This table holds the bulk modulus, Debye temperature, density and maximum zone-centre phonon frequency without LO shift of 19 crystals of space group Pmm2. All values were computed in UPET at the PET-OMat-S level.

```
crystal       bulk modulus (GPa)  elastic Debye temperature (K)  density (g/cm³)  max. phonon at Γ, no LO shift (cm⁻¹)
NbW3C2N2                     350                            623            13.53                                 714.7
TaCrMo2P4                    199                            532             7.95                                 420.9
TiMoSi2                      168                            510             5.68                                 425.6
TaWMo2P4                     211                            506             9.48                                 431.4
Al8Co3Cu3Rh2                 150                            486             6.44                                 384.0
MnCo2Ni                      127                            463             8.70                                 264.9
MnCo2Ni4Pd                   164                            433             9.18                                 269.1
Ru5Mo3                       266                            431            11.35                                 222.9
TiTaMo2Si4                   173                            401             7.27                                 420.0
Mn2Fe3Pt3                    260                            395            14.39                                 298.3
Co3Ni2Pd3                    156                            380            10.06                                 236.1
Al8BiAs7                      62                            346             4.00                                 372.6
NiPd2Rh                      176                            337            11.09                                 222.1
Co2NiAg                      150                            326             9.33                                 256.8
GaIn3SbP3                     53                            265             4.82                                 315.6
NiCuPdSn                     140                            264             9.83                                 216.8
Cu4Ag3Rh                     125                            260             9.83                                 212.8
In3Cu4Sn                      68                            231             8.16                                 187.3
TiGa2InSb4                    41                            150             5.09                                 236.1
```

Of the crystals in the table, Mn2Fe3Pt3 has the highest density, 14.39 g/cm³, and Al8BiAs7 the lowest, 4.00 g/cm³. Sorting by bulk modulus roughly sorts by density as well, in the same direction.

This does not hold for TiTaMo2Si4 against Cu4Ag3Rh. With 173 GPa its bulk modulus is higher than the 125 GPa of Cu4Ag3Rh, but its density is lower: 7.27 g/cm³ compared with 9.83 g/cm³. A further case is TaCrMo2P4 compared with NiCuPdSn. Although TaCrMo2P4 has the higher bulk modulus of the two, at 199 GPa against 140 GPa, it shows the lower density, 7.95 g/cm³ against 9.83 g/cm³. Taking only the 3 crystals that contain titanium, the mean density comes to 6.01 g/cm³, against 9.26 g/cm³ for the remaining ones.